### Calculated distance to the site's neighbours, change in volume per atom and density of states near the Fermi level for point defects in crystals that contain tin

Here we give calculated distance to the site's neighbours, change in volume per atom and density of states near the Fermi level for 14 point defects in crystals that contain tin. All values come from PBE runs in GPAW.

```json
[
  {"crystal": "Ge2Sn", "crystal structure": "P-3m1", "defect": "B-doped, cell of 24 atoms", "mean distance to neighbours (Å)": 2.229, "change in volume (%)": -4.1, "DOS within 0.4 eV of the Fermi level (states/eV per atom)": 0.141},
  {"crystal": "Ge3Sn", "crystal structure": "P6_3mc", "defect": "12.5% Al", "mean distance to neighbours (Å)": 2.504, "change in volume (%)": -1.5, "DOS within 0.4 eV of the Fermi level (states/eV per atom)": 0.123},
  {"crystal": "SiGe3Sn2", "crystal structure": "P3m1", "defect": "25% In", "mean distance to neighbours (Å)": 2.679, "change in volume (%)": -0.2, "DOS within 0.4 eV of the Fermi level (states/eV per atom)": 0.187},
  {"crystal": "GeSn", "crystal structure": "zinc blende", "defect": "12.5% In", "mean distance to neighbours (Å)": 2.652, "change in volume (%)": -0.2, "DOS within 0.4 eV of the Fermi level (states/eV per atom)": 0.188},
  {"crystal": "CuAu2Sn3", "crystal structure": "P-3m1", "defect": "5.56% Sb", "mean distance to neighbours (Å)": 2.839, "change in volume (%)": 0.1, "DOS within 0.4 eV of the Fermi level (states/eV per atom)": 0.366},
  {"crystal": "LiScSn", "crystal structure": "half-Heusler", "defect": "Zn-doped, cell of 24 atoms", "mean distance to neighbours (Å)": 2.775, "change in volume (%)": 0.1, "DOS within 0.4 eV of the Fermi level (states/eV per atom)": 0.269},
  {"crystal": "Cu3Ag3Sn2", "crystal structure": "Pmm2", "defect": "16.7% Au", "mean distance to neighbours (Å)": 2.934, "change in volume (%)": 0.2, "DOS within 0.4 eV of the Fermi level (states/eV per atom)": 0.275},
  {"crystal": "Si2GeSn", "crystal structure": "P3m1", "defect": "Sb-doped, cell of 32 atoms", "mean distance to neighbours (Å)": 2.695, "change in volume (%)": 0.2, "DOS within 0.4 eV of the Fermi level (states/eV per atom)": 0.134},
  {"crystal": "SiGe2Sn3", "crystal structure": "P3m1", "defect": "12.5% P", "mean distance to neighbours (Å)": 2.662, "change in volume (%)": 0.3, "DOS within 0.4 eV of the Fermi level (states/eV per atom)": 0.145},
  {"crystal": "SiGe2Sn", "crystal structure": "Pm", "defect": "8.33% As", "mean distance to neighbours (Å)": 2.597, "change in volume (%)": 0.7, "DOS within 0.4 eV of the Fermi level (states/eV per atom)": 0.145},
  {"crystal": "Ge7Sn3", "crystal structure": "Cm", "defect": "11.1% Sb", "mean distance to neighbours (Å)": 2.776, "change in volume (%)": 0.8, "DOS within 0.4 eV of the Fermi level (states/eV per atom)": 0.126},
  {"crystal": "Cu3PtSn4", "crystal structure": "P2/m", "defect": "16.7% Zn", "mean distance to neighbours (Å)": 2.761, "change in volume (%)": 1.8, "DOS within 0.4 eV of the Fermi level (states/eV per atom)": 0.389},
  {"crystal": "Sn", "crystal structure": "Cmce", "defect": "12.5% Pb", "mean distance to neighbours (Å)": 3.421, "change in volume (%)": 2.2, "DOS within 0.4 eV of the Fermi level (states/eV per atom)": 0.568},
  {"crystal": "LiSnTeSe", "crystal structure": "R3m", "defect": "25% Br", "mean distance to neighbours (Å)": 2.953, "change in volume (%)": 3.8, "DOS within 0.4 eV of the Fermi level (states/eV per atom)": 0.353}
]
```

Crystals with a larger distance to the site's neighbours tend to have a higher density of states near the Fermi level as well. Compare Ge7Sn3 with 11.1% Sb and GeSn with 12.5% In: Ge7Sn3 with 11.1% Sb has the larger distance to the site's neighbours, 2.776 Å against 2.652 Å, yet its density of states near the Fermi level of 0.126 states/eV per atom is lower than the 0.188 states/eV per atom found for GeSn with 12.5% In.